For this exercise we calculated the electron affinity and minimum direct gap of 12 films that contain silicon with PBEsol, using GPAW, and collected the results in the table. The crystal structures had been relaxed with r2SCAN before these calculations.

```
crystal	crystal structure	film	electron affinity (eV)	minimum direct gap (eV)
Si5Sn(010)	Imm2	11.9 Å, H-capped	3.561	0.6
SiGe(100)	Ama2	9.8 Å, H-capped	3.562	0.9
Si2Sn(100)	I-4m2	6.1 Å, H-capped	3.484	1.0
BeSiAs2(110)	I-42d	15.1 Å	4.649	1.1
TiSiO4(010)	Cmmm	6.3 Å	6.390	1.3
AlSiP3(001)	Pnma	6.1 Å	3.856	1.4
SnSiO4(100)	P-42_1m	6.8 Å	5.432	2.0
SiC(10-10)	wurtzite	10.7 Å, H-capped	2.077	3.0
MgSiO3(001)	C2/c	7.4 Å	2.803	3.2
SiGeO4(010)	Pc	14.2 Å	4.443	3.3
Si2N2O(010)	Cmc2_1	8.3 Å	3.130	3.3
SiO2(0001)	P3_221	5.5 Å	4.257	3.9
```

Of the crystals in the table, SiO2(0001) has the largest minimum direct gap, 3.9 eV, and Si5Sn(010) has the smallest, 0.6 eV. For these crystals, the minimum direct gap and the electron affinity appear to vary independently of each other. The 6 crystals that contain oxygen have a mean minimum direct gap of 2.8 eV, the others one of 1.3 eV.